## Crystals of space group I-42m: volume per atom and effective electron mass

We consider here 6 crystals of space group I-42m, whose volume per atom and effective electron mass were computed with r2SCAN in VASP 6.6.1 and are listed in the table that follows. The mean atomic mass requires no calculation, being determined by the composition.

| crystal | volume per atom (Å³) | electron mass (mₑ) | mean atomic mass (u) |
|---|---|---|---|
| Rb3VO8 | 15.901 | 3.951 | 36.3 |
| Rb3NbO8 | 16.727 | 2.309 | 39.8 |
| Rb3TaO8 | 16.748 | 1.354 | 47.1 |
| ZnBeSi2As4 | 20.099 | 0.171 | 53.8 |
| HfCdCu2S4 | 21.062 | 0.691 | 68.3 |
| AlGaIn2Sb4 | 32.100 | 0.034 | 101.7 |

There is a general tendency for the volume per atom to be smaller in those crystals whose effective electron mass is larger. Compare HfCdCu2S4 with ZnBeSi2As4. With 0.691 mₑ against 0.171 mₑ, HfCdCu2S4 has a larger effective electron mass, yet its volume per atom of 21.062 Å³ is larger than the 20.099 Å³ of ZnBeSi2As4. Down the group, the effective electron mass decreases steadily: Rb3VO8 3.951 mₑ, Rb3NbO8 2.309 mₑ, Rb3TaO8 1.354 mₑ.